Calculated surface energy and mean nearest-neighbour distance for films that contain barium

The table below gives the surface energy and mean nearest-neighbour distance of 8 films that contain barium, calculated with MACE-MPA-0+D3(BJ) in MACE.

| crystal | crystal structure | film | surface energy (J/m²) | mean nearest-neighbour distance (Å) |
|---|---|---|---|---|
| BaSrZr2O6(100) | I-42m | 11.8 Å | 1.31 | 2.166 |
| Ba3Lu2O6(101) | I4/mmm | 8.4 Å | 0.89 | 2.254 |
| Ba3In2O6(101) | I4/mmm | 4.1 Å | 0.87 | 2.265 |
| BaPSe3(010) | P2_1/c | 12.2 Å | 0.54 | 2.429 |
| BaS2(010) | C2/c | 7.2 Å | 0.82 | 2.438 |
| BaBiBrO2(100) | I4mm | 6.1 Å | 0.90 | 2.453 |
| BaSr4O5(010) | Immm | 10.4 Å | 0.68 | 2.528 |
| BaTeS2(100) | P-42_1m | 14.4 Å | 0.53 | 2.657 |

In terms of mean nearest-neighbour distance, BaTeS2(100) (2.657 Å) and BaSrZr2O6(100) (2.166 Å) mark the two ends of the range. Crystals with a larger mean nearest-neighbour distance tend, on the whole, to have a lower surface energy. BaBiBrO2(100) and Ba3In2O6(101) illustrate an exception: the mean nearest-neighbour distance of BaBiBrO2(100) (2.453 Å) is larger than that of Ba3In2O6(101) (2.265 Å), but the surface energy of BaBiBrO2(100) (0.90 J/m²) is higher than that of Ba3In2O6(101) (0.87 J/m²).